## Crystals of three elements: band gap and volume per atom

For this comparison I took 8 crystals of three elements and calculated their band gap and volume per atom with PBE, using VASP. The mean atomic mass in the table follows from the formula alone, not from any calculation.

| crystal | structure | mean atomic mass (u) | band gap (eV) | volume per atom (Å³) |
|---|---|---|---|---|
| RbTlS | R3m | 107.3 | 1.81 | 37.2 |
| Y2HfF | P4/nmm | 93.8 | 0.00 | 24.1 |
| Cd4Se3S | I-42m | 89.8 | 0.60 | 28.9 |
| ZrWS5 | P4/mmm | 62.2 | 0.00 | 16.8 |
| Al2GaAs3 | P3m1 | 58.1 | 0.95 | 23.6 |
| LaScCl6 | Fm-3m | 49.6 | 3.35 | 36.9 |
| Al3Ga3N2 | P-3m1 | 39.8 | 0.00 | 13.3 |
| MgBe2S3 | P4/mmm | 23.1 | 0.00 | 20.8 |

Crystals with a larger volume per atom mostly turn out to have a larger band gap as well. The rule does not hold for RbTlS compared with LaScCl6. Its volume per atom is larger (37.2 Å³ versus 36.9 Å³), but its band gap is smaller (1.81 eV versus 3.35 eV). RbTlS and LaScCl6 have almost the same volume per atom, 37.2 Å³ and 36.9 Å³, but clearly different band gaps: 1.81 eV and 3.35 eV.

Band gaps from PBE tend to fall below the measured ones. With PBE, volumes usually come out slightly larger than measured ones, which makes the densities slightly too low.